Results for point defects in crystals that contain oxygen: defect formation energy, outward shift of the neighbours and gap between filled and empty levels

Below are calculated defect formation energy, outward shift of the neighbours and gap between filled and empty levels for 11 point defects in crystals that contain oxygen. The values come from WC calculations run in SIESTA.

| crystal | crystal structure | defect | defect formation energy (eV) | mean outward shift of neighbours (Å) | gap between filled and empty levels (eV) |
|---|---|---|---|---|---|
| Ba2SrP2O8 | R-3m | Sr-on-Ba antisite, cell of 26 atoms | 0.074 | −0.03 | 5.441 |
| TiSiO4 | Pnc2 | Ti vacancy, cell of 23 atoms | 14.763 | 0.07 | 0.000 |
| SiSn3O8 | Cmmm | O vacancy (next to 3 Sn), cell of 23 atoms | 3.884 | −0.12 | 1.280 |
| Ti3PbO8 | Cmmm | O vacancy (next to 1 O, 1 Pb and 2 Ti), cell of 23 atoms | 0.966 | −0.18 | 1.304 |
| SrCaC2O6 | Pmc2_1 | Ca vacancy, cell of 39 atoms | 9.785 | 0.20 | 0.000 |
| AlGa2InO6 | Cm | O vacancy (next to 1 Ga and 2 In), cell of 29 atoms | 1.914 | −0.17 | 2.386 |
| LiO | P-62m | Li vacancy (site 2 of 2), cell of 35 atoms | 3.425 | 0.10 | 0.000 |
| Hf3GeO8 | P-43m | Hf vacancy, cell of 23 atoms | 17.283 | 0.13 | 0.000 |
| Mg3Zn2CdO6 | P3m1 | Cd-on-Zn antisite (site 1 of 2), cell of 36 atoms | 1.062 | 0.18 | 0.897 |
| LaNbO4 | I4_1/a | O vacancy, cell of 23 atoms | 6.266 | −0.08 | 0.979 |
| GaCuO2 | P6_3/mmc | Ga vacancy, −1% biaxial strain in the (0001) plane, cell of 31 atoms | 7.344 | 0.11 | 0.000 |

In the table, the Sr-on-Ba antisite in Ba2SrP2O8 has the lowest defect formation energy, 0.074 eV, and the Hf vacancy in Hf3GeO8 the highest, 17.283 eV. A higher defect formation energy mostly goes with a smaller gap between filled and empty levels. The O vacancy in SiSn3O8 and the Cd-on-Zn antisite in Mg3Zn2CdO6 do not follow this: the O vacancy in SiSn3O8 has the higher defect formation energy (3.884 eV against 1.062 eV), but its gap between filled and empty levels is larger (1.280 eV against 0.897 eV). All defects are neutral. Energies refer to exchange of atoms with the pure elements.